The table below lists the electron affinity, minimum direct gap and ionisation energy of 20 films with (11-20) faces, all calculated with PBE in CP2K. A separate method, PBEsol, was used to relax the crystal structures before these calculations were run.

```json
[
  {"crystal": "Li2TaNbO6(11-20)", "crystal structure": "R-3", "film": "7.7 Å", "electron affinity (eV)": 4.27, "minimum direct gap (eV)": 2.82, "ionisation energy (eV)": 7.0},
  {"crystal": "LiNbO3(11-20)", "crystal structure": "R-3", "film": "7.8 Å", "electron affinity (eV)": 3.19, "minimum direct gap (eV)": 3.89, "ionisation energy (eV)": 7.0},
  {"crystal": "Zn3CdHgS5(11-20)", "crystal structure": "R3m", "film": "3.9 Å", "electron affinity (eV)": 3.67, "minimum direct gap (eV)": 2.33, "ionisation energy (eV)": 6.0},
  {"crystal": "AlInP2(11-20)", "crystal structure": "R3m", "film": "4.0 Å", "electron affinity (eV)": 3.87, "minimum direct gap (eV)": 2.22, "ionisation energy (eV)": 6.0},
  {"crystal": "Al2GaInP4(11-20)", "crystal structure": "R3m", "film": "5.9 Å", "electron affinity (eV)": 5.07, "minimum direct gap (eV)": 0.55, "ionisation energy (eV)": 5.6},
  {"crystal": "Al2GaInN4(11-20)", "crystal structure": "P3m1", "film": "6.5 Å", "electron affinity (eV)": 4.09, "minimum direct gap (eV)": 1.48, "ionisation energy (eV)": 5.6},
  {"crystal": "Al2InAsP2(11-20)", "crystal structure": "P3m1", "film": "6.0 Å", "electron affinity (eV)": 5.02, "minimum direct gap (eV)": 0.48, "ionisation energy (eV)": 5.5},
  {"crystal": "AlGaInP3(11-20)", "crystal structure": "P3m1", "film": "9.9 Å", "electron affinity (eV)": 4.34, "minimum direct gap (eV)": 1.32, "ionisation energy (eV)": 5.4},
  {"crystal": "AlGaIn2N4(11-20)", "crystal structure": "R3m", "film": "6.7 Å", "electron affinity (eV)": 4.42, "minimum direct gap (eV)": 0.97, "ionisation energy (eV)": 5.3},
  {"crystal": "ZnCdAsI(11-20)", "crystal structure": "R3m", "film": "6.6 Å", "electron affinity (eV)": 3.63, "minimum direct gap (eV)": 1.68, "ionisation energy (eV)": 5.3},
  {"crystal": "ScInPN(11-20)", "crystal structure": "R3m", "film": "7.5 Å", "electron affinity (eV)": 3.66, "minimum direct gap (eV)": 1.33, "ionisation energy (eV)": 5.0},
  {"crystal": "GaAlSb2(11-20)", "crystal structure": "P3m1", "film": "6.5 Å", "electron affinity (eV)": 4.56, "minimum direct gap (eV)": 0.87, "ionisation energy (eV)": 5.0},
  {"crystal": "Ge(11-20)", "crystal structure": "R-3", "film": "6.2 Å, H-capped", "electron affinity (eV)": 3.73, "minimum direct gap (eV)": 1.23, "ionisation energy (eV)": 4.8},
  {"crystal": "Si2Ge5C(11-20)", "crystal structure": "P3m1", "film": "3.8 Å", "electron affinity (eV)": 4.09, "minimum direct gap (eV)": 0.66, "ionisation energy (eV)": 4.7},
  {"crystal": "Ge4SnTe4Se(11-20)", "crystal structure": "R3m", "film": "6.3 Å", "electron affinity (eV)": 4.21, "minimum direct gap (eV)": 0.54, "ionisation energy (eV)": 4.7},
  {"crystal": "TaSi3C4(11-20)", "crystal structure": "P3m1", "film": "6.3 Å", "electron affinity (eV)": 4.01, "minimum direct gap (eV)": 0.52, "ionisation energy (eV)": 4.5},
  {"crystal": "GePb2C(11-20)", "crystal structure": "R3m", "film": "4.0 Å", "electron affinity (eV)": 4.01, "minimum direct gap (eV)": 0.52, "ionisation energy (eV)": 4.5},
  {"crystal": "Sc5Al3B2N10(11-20)", "crystal structure": "–", "film": "8 Å, B at the surface", "electron affinity (eV)": 2.98, "minimum direct gap (eV)": 0.95, "ionisation energy (eV)": 3.7},
  {"crystal": "ZrSiC2(11-20)", "crystal structure": "P6_3mc", "film": "8.4 Å", "electron affinity (eV)": 3.02, "minimum direct gap (eV)": 0.51, "ionisation energy (eV)": 3.3},
  {"crystal": "K4HgP2(11-20)", "crystal structure": "R-3m", "film": "5.6 Å", "electron affinity (eV)": 1.49, "minimum direct gap (eV)": 0.61, "ionisation energy (eV)": 2.1}
]
```

Among the crystals in the table, 3 contain silicon. Their mean ionisation energy is 4.2 eV, whereas the mean for the others is 5.2 eV. As a rule, crystals with a higher ionisation energy also have a larger minimum direct gap, though there are exceptions. Not every pair follows this. The minimum direct gap of Al2InAsP2(11-20) (0.48 eV) is smaller than that of Sc5Al3B2N10(11-20) (0.95 eV), even though Al2InAsP2(11-20) has a higher ionisation energy, 5.5 eV against 3.7 eV. Comparing Al2GaInP4(11-20) with ScInPN(11-20) gives another counter-example. Of the two, Al2GaInP4(11-20) has the higher ionisation energy, 5.6 eV rather than 5.0 eV, and yet the minimum direct gap of Al2GaInP4(11-20), 0.55 eV, is smaller than the 1.33 eV found for ScInPN(11-20).